# Bulk modulus and elastic constant C13 of crystals of space group R-3m: calculated values

For 9 crystals of space group R-3m, the bulk modulus and elastic constant C13 were computed at the PBE level with the unnamed code. The values are given in the table.

```json
[
  {"crystal": "KLuS2", "bulk modulus (GPa)": 45.1, "C13 (GPa)": 22.9},
  {"crystal": "GeC", "bulk modulus (GPa)": 149.2, "C13 (GPa)": 29.1},
  {"crystal": "AgHF2", "bulk modulus (GPa)": 36.8, "C13 (GPa)": 34.6},
  {"crystal": "CsTe2O6", "bulk modulus (GPa)": 99.9, "C13 (GPa)": 55.9},
  {"crystal": "CsS2O6", "bulk modulus (GPa)": 121.4, "C13 (GPa)": 71.7},
  {"crystal": "ScInN2", "bulk modulus (GPa)": 179.1, "C13 (GPa)": 88.2},
  {"crystal": "Hf3Ge3N8", "bulk modulus (GPa)": 194.8, "C13 (GPa)": 108.2},
  {"crystal": "CoO", "bulk modulus (GPa)": 189.3, "C13 (GPa)": 172.8},
  {"crystal": "Ta6Cr7", "bulk modulus (GPa)": 229.4, "C13 (GPa)": 173.6}
]
```

In general, a higher elastic constant C13 went together with a higher bulk modulus, although not in every case. The tendency did not hold for CsTe2O6 compared with GeC: with a higher elastic constant C13 (55.9 GPa against 29.1 GPa), CsTe2O6 had a lower bulk modulus, 99.9 GPa against 149.2 GPa. The extremes of the elastic constant C13 were 173.6 GPa for Ta6Cr7 and 22.9 GPa for KLuS2.